What follows is a table of 8 point defects in crystals that contain carbon. The outward shift of the neighbours and maximum shift of a host atom in it were calculated at the SevenNet-l3i5 level with SevenNet.

| crystal | crystal structure | defect | mean outward shift of neighbours (Å) | max. shift of a host atom (Å) |
|---|---|---|---|---|
| Si5Ge2C3 | C2 | C-on-Ge antisite, cell of 30 atoms | −0.357 | 0.417 |
| Si4Ge3Sn4C5 | Pm | Sn vacancy (site 1 of 4), cell of 31 atoms | 0.221 | 0.324 |
| CaSc2CO2 | I4/mmm | C vacancy, cell of 29 atoms | 0.091 | 0.187 |
| Ti2Mo2C3 | R3m | Ti vacancy (site 2 of 2), cell of 27 atoms | −0.022 | 0.156 |
| Si4Ge3C | R3m | Ge-on-Si antisite (site 3 of 4), cell of 32 atoms | 0.064 | 0.075 |
| Ta2NbCN2 | Pm | C vacancy, cell of 35 atoms | 0.027 | 0.064 |
| WMo4C5 | Amm2 | W-on-Mo antisite (site 2 of 2), cell of 30 atoms | −0.012 | 0.020 |
| Ta2C | CdI2 type | C vacancy, cell of 26 atoms | −0.004 | 0.018 |

The outward shift of the neighbours ranges from −0.357 Å for the C-on-Ge antisite in Si5Ge2C3 up to 0.221 Å for the Sn vacancy in Si4Ge3Sn4C5. In this table I can't see any clear relation between outward shift of the neighbours and maximum shift of a host atom.